Calculations with PBEsol, performed in the unnamed code, provide the elastic constant C44 and elastic constant C12 of the 7 crystals of space group I4/m tabulated below.

```
crystal  C44 (GPa)  C12 (GPa)
Ti5Se4       68.77       78.8
ThAl4C4      98.15       95.9
Sn4S5        13.99       29.3
Pt4W        163.05      222.2
Zr5Se4       55.63       62.3
Co4W        181.27      169.7
Hf5Se4       70.99       61.2
```

Ordering the crystals by elastic constant C12 shows that the elastic constant C44 mostly follows. Those with a higher elastic constant C12 usually have a higher elastic constant C44. The trend does not hold for all pairs. The elastic constant C12 of Ti5Se4 is higher than that of Hf5Se4 (78.8 GPa against 61.2 GPa), but its elastic constant C44 is lower (68.77 GPa against 70.99 GPa). Averaged over the 3 crystals that contain selenium, the elastic constant C12 is 67.4 GPa. The average for the other crystals is 129.3 GPa.